## Computed mean nearest-neighbour distance, density and formation energy of crystals that contain iron

For 16 crystals that contain iron, the mean nearest-neighbour distance, density and formation energy were computed with the unnamed code using PBEsol. The values are collected in the table below. Unlike the other columns, the mean atomic mass requires no calculation, since it is fixed by the formula.

\begin{tabular}{lrrrr}
\hline
crystal & mean nearest-neighbour distance (Å) & mean atomic mass (u) & density (g/cm³) & formation energy (eV/atom) \\
\hline
SrLaFe2O6 (R32) & 2.04 & 43.42 & 6.6 & -2.324 \\
Fe3Pt (Cu3Au type) & 2.60 & 90.65 & 12.2 & -0.035 \\
AlFe6PN2 (I-42m) & 1.96 & 42.10 & 7.2 & -0.404 \\
RbFeH4 (P4/mmm) & 1.81 & 24.22 & 3.7 & 0.123 \\
Sr2FeTeO6 (I4/m) & 2.13 & 45.47 & 6.0 & -1.990 \\
FeNi3Si8 (Cmmm) & 2.29 & 38.05 & 4.9 & -0.501 \\
FeNi2 (I4/mmm) & 2.46 & 57.74 & 9.0 & -0.045 \\
Fe2Co3Ni3 (P4mm) & 2.45 & 58.07 & 9.1 & -0.039 \\
FeSb2 (I4/mcm) & 2.74 & 99.79 & 8.9 & 0.123 \\
Al8FeRuOs2 (Pm) & 2.54 & 62.77 & 7.6 & -0.432 \\
Al3Fe4Ni (Cmmm) & 2.42 & 45.38 & 6.8 & -0.207 \\
Cr2FeCoO6 (R3) & 1.92 & 31.48 & 5.6 & -1.522 \\
FeRuSb2O6 (R3) & 2.02 & 49.64 & 6.8 & -1.066 \\
MnFePt6 (I4/mmm) & 2.73 & 160.16 & 18.5 & -0.250 \\
Fe7RhRe4Si4 (P-43m) & 2.45 & 84.44 & 11.7 & -0.082 \\
KZr2FeO6 (Amm2) & 2.07 & 37.34 & 4.4 & -2.425 \\
\hline
\end{tabular}

The density ranges from 3.7 g/cm³ for RbFeH4 to 18.5 g/cm³ for MnFePt6. A higher density generally goes along with a higher mean atomic mass in this table. A comparison of AlFe6PN2 with Sr2FeTeO6 runs the other way. With 7.2 g/cm³ against 6.0 g/cm³, the density of AlFe6PN2 is higher, while its mean atomic mass, 42.10 u against 45.47 u, is lower. Heavier atoms would by themselves make Sr2FeTeO6 denser than AlFe6PN2. The volume per atom, however, is 12.661 Å³ for Sr2FeTeO6 and only 9.772 Å³ for AlFe6PN2, and because density is mass over volume per atom, the larger volume gives Sr2FeTeO6 the lower density. A further exception is provided by FeNi2 and Al8FeRuOs2. Although FeNi2 has the higher density (9.0 g/cm³ against 7.6 g/cm³), its mean atomic mass is lower than that of Al8FeRuOs2 (57.74 u against 62.77 u). Although the atoms of Al8FeRuOs2 are heavier on average than those of FeNi2, Al8FeRuOs2 has the lower density. Each atom takes up more room, 13.630 Å³ against 10.630 Å³. Density being mean atomic mass divided by volume per atom, this difference in volume decides the matter. Not all of these crystals need exist outside of calculation. Results of this kind leave open whether they can be made.